## Table of maximum zone-centre phonon frequency without LO shift, density, Poisson's ratio and transverse speed of sound for crystals of space group Pm

The maximum zone-centre phonon frequency without LO shift, density, Poisson's ratio and transverse speed of sound of 10 crystals of space group Pm were calculated with PET-OMat-S, using UPET 0.3.1, and are collected in the table.

\begin{tabular}{lrrrr}
\hline
crystal & max. phonon at Γ, no LO shift (cm⁻¹) & density (g/cm³) & Poisson's ratio & transverse speed of sound (km/s) \\
\hline
Si3GeSnC3 & 777.9 & 4.6 & 0.2189 & 4.48 \\
ZrHfSn2O8 & 895.0 & 4.6 & 0.2373 & 2.19 \\
ScAl3Ga4N8 & 751.2 & 4.6 & 0.2653 & 4.53 \\
CoNiPdPt & 237.2 & 13.1 & 0.2826 & 2.55 \\
TiTaSiGe & 380.4 & 8.7 & 0.2964 & 2.94 \\
La2ScTiO6 & 601.4 & 4.9 & 0.2994 & 2.94 \\
In2B2AsP3 & 653.9 & 4.7 & 0.3137 & 2.40 \\
Ni8Si5Ge3 & 379.3 & 6.8 & 0.3318 & 2.92 \\
Pd4Si3Ge & 351.6 & 7.8 & 0.3413 & 2.49 \\
VPt7Si5Ge3 & 386.1 & 11.7 & 0.3420 & 2.16 \\
\hline
\end{tabular}

Where the density is higher, the maximum zone-centre phonon frequency without LO shift is mostly lower. The tendency does not hold for VPt7Si5Ge3 and Ni8Si5Ge3. Although VPt7Si5Ge3 has the higher density of the two (11.7 g/cm³, 6.8 g/cm³), its maximum zone-centre phonon frequency without LO shift of 386.1 cm⁻¹ is higher than the 379.3 cm⁻¹ of Ni8Si5Ge3. At 895.0 cm⁻¹, the maximum zone-centre phonon frequency without LO shift of ZrHfSn2O8 is the highest in the table. That of CoNiPdPt, 237.2 cm⁻¹, is the lowest.